Poisson's ratio, volume per atom and density of crystals that contain lanthanum

The following table summarizes the Poisson's ratio, volume per atom and density of 12 crystals that contain lanthanum, as calculated with VASP 6.6.1 at the PBEsol level.

```
crystal     structure  Poisson's ratio  volume per atom (Å³)  density (g/cm³)
SrLaCu4Si4       Cmmm           0.2426                16.725              5.9
La3ScP4         Pm-3m           0.2531                24.829              4.9
K2LaScTe4        C2/m           0.2535                34.511              4.6
LaMgNO         P4/mmm           0.2625                15.070              5.3
La2BiSb        P4/mmm           0.2722                34.365              7.4
Cs2KLa3S6        C2/m           0.2730                30.659              4.1
LaScInN3         I4mm           0.2930                14.180              6.6
La4PTe3         Pm-3m           0.2942                31.190              6.5
LaSe        rock salt           0.3068                27.258              6.6
CsLaTa2O6       Fm-3m           0.3078                13.397              9.0
LaLuO3       P6_3/mmc           0.3119                15.834              7.6
LaAlPbO4         I4mm           0.3253                12.771              8.1
```

Of all entries, LaAlPbO4 shows the highest Poisson's ratio (0.3253) and SrLaCu4Si4 the lowest (0.2426). A higher density is generally accompanied by a higher Poisson's ratio, although the trend is not strict.

This tendency does not hold for SrLaCu4Si4 and Cs2KLa3S6. Although SrLaCu4Si4 has the higher density of the two (5.9 g/cm³ against 4.1 g/cm³), its Poisson's ratio, 0.2426, is lower than that of Cs2KLa3S6, 0.2730. Likewise, La2BiSb has a higher density than La4PTe3 (7.4 g/cm³ and 6.5 g/cm³, respectively), yet the Poisson's ratio of La2BiSb is lower (0.2722 compared with 0.2942). A mean Poisson's ratio of 0.3019 is obtained for the 4 crystals that contain oxygen, and one of 0.2736 for the remaining crystals.